The table below lists the change in volume per atom, substitution energy and distance to the site's neighbours of 14 tin-doped crystals, calculated with PET-OMat-S in UPET 0.3.1.

```
crystal    crystal structure                      defect  change in volume (%)  substitution energy (eV)  mean distance to neighbours (Å)
Rb2PbO3               Cmc2_1  Sn-doped, cell of 36 atoms                 -1.03                    -2.179                           2.0865
Al3BiO6                   R3  Sn-doped, cell of 40 atoms                 -0.82                     0.037                           2.2445
InBSb2                 P-4m2  Sn-doped, cell of 32 atoms                  0.44                     0.386                           2.8448
AlGaInP3                P3m1  Sn-doped, cell of 24 atoms                 -0.08                     0.571                           2.5255
In2SbAs                 P3m1  Sn-doped, cell of 36 atoms                  0.01                     0.699                           2.8152
GaInCdSe4                I-4  Sn-doped, cell of 35 atoms                  1.26                     0.897                           2.6047
B2TeS2                I4_1md  Sn-doped, cell of 30 atoms                  6.72                     0.954                           2.5389
Rh2As           antifluorite  Sn-doped, cell of 24 atoms                  2.24                     0.994                           2.6133
ScAlGa2O6                 R3  Sn-doped, cell of 40 atoms                  1.66                     1.723                           2.0915
TiFe4Si3              P4/mmm  Sn-doped, cell of 32 atoms                  2.80                     2.821                           2.4957
Si3N4                 P6_3/m  Sn-doped, cell of 28 atoms                  4.28                     4.257                           1.9873
TaMoN2                 P-3m1  Sn-doped, cell of 32 atoms                  2.36                     4.444                           2.3635
Zr2TaC2N              I4/mmm  Sn-doped, cell of 30 atoms                  0.44                     5.783                           2.3288
Li3PO4                Pmn2_1  Sn-doped, cell of 32 atoms                  5.78                     7.017                           1.9787
```

In the majority of cases, the crystals of larger change in volume per atom are also those of higher substitution energy. One departure from the trend concerns Sn-doped B2TeS2 and Sn-doped Zr2TaC2N. With 6.72 % against 0.44 %, Sn-doped B2TeS2 has the larger change in volume per atom, but its substitution energy (0.954 eV) is lower than that of Sn-doped Zr2TaC2N (5.783 eV). The largest change in volume per atom in the table belongs to Sn-doped B2TeS2, with 6.72 %. At the other end of the range lies Sn-doped Rb2PbO3, with -1.03 %. All defects are taken as neutral. Their energies are given for atoms exchanged with the pure elements.